Calculations with PET-OMat-S, carried out in UPET 0.3.1, yielded the estimated Vickers hardness and bulk modulus of the 6 crystals of two elements shown in the table.

```
crystal	structure	estimated Vickers hardness (GPa)	bulk modulus (GPa)
Si3C	Imm2	11.71	124.86
Ge5C3	P3m1	8.15	107.67
Si7C	Amm2	9.67	96.06
Si5Sn	Imm2	7.36	75.49
SiGe	P6_3mc	8.11	72.83
Ge4Sn	I-4m2	5.07	50.53
```

Values of bulk modulus extend from 50.53 GPa, calculated for Ge4Sn, up to 124.86 GPa, calculated for Si3C. In most cases, the estimated Vickers hardness is higher where the bulk modulus is higher. One departure is seen for Ge5C3, whose bulk modulus of 107.67 GPa is higher than the 96.06 GPa of Si7C, while its estimated Vickers hardness of 8.15 GPa is lower than the 9.67 GPa of Si7C. The 3 crystals that contain carbon have a mean bulk modulus of 109.53 GPa, against 66.28 GPa for the remaining ones.